The outward shift of the neighbours and defect formation energy shown below were computed for 19 point defects in crystals that contain indium using MACE-MPA-0 in MACE 0.3.16.

| crystal | crystal structure | defect | mean outward shift of neighbours (Å) | defect formation energy (eV) |
|---|---|---|---|---|
| Al3Ga2InAs2P4 | P1 | Ga-on-Al antisite (site 2 of 3), cell of 36 atoms | 0.012 | 0.348 |
| NbInSi2O8 | I-4m2 | O vacancy (3-fold site), cell of 35 atoms | −0.165 | 4.809 |
| AlIn3P4 | P-43m | In-on-P antisite, cell of 32 atoms | 0.194 | 2.071 |
| ScAl2InO6 | R3 | In-on-Sc antisite, cell of 40 atoms | 0.046 | 4.971 |
| Al2GaInO6 | Cm | O vacancy (next to 1 Ga), cell of 29 atoms | −0.294 | 4.202 |
| CaIn2As2 | P6_3/mmc | In-on-Ca antisite, cell of 30 atoms | −0.006 | 2.583 |
| InAuO2 | R-3m | O vacancy, cell of 27 atoms | −0.282 | 2.901 |
| InSb3Te3Se3 | – | Te-on-Se antisite (site 2 of 3), sheet, cell of 20 atoms | 0.018 | 0.178 |
| Al2Ga3InP6 | P3m1 | P vacancy (site 4 of 6), cell of 35 atoms | −0.303 | 3.103 |
| GaInPt | half-Heusler | Pt-on-Ga antisite, cell of 24 atoms | 0.064 | 0.587 |
| InAlN2 | Cm | In vacancy (site 1 of 3), cell of 35 atoms | 0.138 | 4.823 |
| ScInTe2 | R3m | Te vacancy (site 1 of 2), cell of 27 atoms | 0.243 | 2.444 |
| ZnIn2S4 | – | S vacancy (next to 3 Zn), sheet, cell of 27 atoms | 0.588 | 0.912 |
| Al2InAsP2 | Imm2 | As-on-In antisite, cell of 30 atoms | −0.043 | 1.359 |
| In3SbP2 | P3m1 | P-on-In antisite (next to 4 P), cell of 24 atoms | −0.282 | 1.741 |
| Zr4AlInN2 | P-6m2 | In vacancy, −2% biaxial strain in the (0001) plane, cell of 31 atoms | −0.004 | 1.613 |
| In2SeS | – | S vacancy, sheet, cell of 35 atoms | 0.157 | 2.416 |
| InAg3 | Cu3Au type | In-on-Ag antisite, cell of 32 atoms | 0.038 | 0.396 |
| InSb | wurtzite | In vacancy, cell of 35 atoms | −0.372 | 1.071 |

Knowing the outward shift of the neighbours of a crystal in this set says little about its defect formation energy. In terms of defect formation energy, the table spans from the Te-on-Se antisite in InSb3Te3Se3, at 0.178 eV, up to the In-on-Sc antisite in ScAl2InO6, at 4.971 eV.

The defects considered here are neutral, and their energies refer to atoms exchanged with the pure elements.